Computed mean nearest-neighbour distance and surface energy in films that contain carbon

The mean nearest-neighbour distance and surface energy shown below were computed for 17 films that contain carbon using PET-MAD-S 1.6 in UPET 0.3.1.

```
crystal          crystal structure    film  mean nearest-neighbour distance (Å)  surface energy (J/m²)
ZrSiC2(11-20)               P6_3mc   8.2 Å                                 1.92                    1.1
Al2CS(11-20)                  R-3m   6.4 Å                                 2.07                    1.6
Al2Ga2C3(11-20)               R-3m   6.7 Å                                 1.96                    1.8
ZrC(001)                 rock salt  14.0 Å                                 2.31                    1.8
TaNb2CN2(001)                 Immm  14.0 Å                                 2.15                    1.8
Hf3C2N(001)                 I4/mmm  13.7 Å                                 2.23                    1.9
TiSi3C4(11-20)                P3m1   7.8 Å                                 1.85                    2.5
Ti2AlC(10-10)             P6_3/mmc   5.3 Å                                 2.22                    2.7
Hf2CN(10-10)                 P-3m1   8.2 Å                                 2.23                    2.9
TaMoC2(11-20)                P-6m2   4.4 Å                                 2.07                    3.3
Ta2WCN2(010)                  Amm2   7.3 Å                                 2.13                    3.4
ZrNbC2(10-10)                 R-3m   5.6 Å                                 2.07                    3.5
Ti2CN(100)                    Pmmn   9.0 Å                                 2.03                    3.5
Ta2NbC3(001)                  Immm   9.4 Å                                 2.17                    3.6
HfNbC2(11-20)                P-6m2   8.0 Å                                 2.16                    3.6
LiBC5(010)                    Amm2  15.3 Å                                 1.52                    3.6
Re2C(10-10)               P6_3/mmc   7.4 Å                                 2.09                    3.7
```

There is no evident connection here between the surface energy and the mean nearest-neighbour distance. The mean nearest-neighbour distance ranges from 1.52 Å for LiBC5(010) to 2.31 Å for ZrC(001).